The table lists the maximum zone-centre phonon frequency without LO shift, Young's modulus and lattice parameter a of 9 crystals with the fluorite structure. All values were calculated with MACE-MPA-0 in MACE 0.3.16.

```
crystal  max. phonon at Γ, no LO shift (cm⁻¹)  Young's modulus (GPa)  a (Å)
TiO2                                    551.0                    226  4.831
HfO2                                    575.0                    290  5.073
ZrO2                                    537.0                    220  5.158
CoSi2                                   315.6                    194  5.379
NiSi2                                   268.9                    136  5.447
NiCu2                                   236.7                     19  5.528
CoCu2                                   226.8                     12  5.598
ZrS2                                    226.1                     31  6.264
PtSn2                                   124.5                     65  6.560
```

The maximum zone-centre phonon frequency without LO shift ranges from 124.5 cm⁻¹ for PtSn2 to 575.0 cm⁻¹ for HfO2. In most cases, a higher maximum zone-centre phonon frequency without LO shift goes with a smaller lattice parameter a. Exceptions may occur. Against this tendency, the lattice parameter a of HfO2 (5.073 Å) is larger than that of TiO2 (4.831 Å), although HfO2 has a higher maximum zone-centre phonon frequency without LO shift (575.0 cm⁻¹ against 551.0 cm⁻¹). A mean maximum zone-centre phonon frequency without LO shift of 554.3 cm⁻¹ is obtained for the 3 crystals that contain oxygen. The remaining crystals give 233.1 cm⁻¹.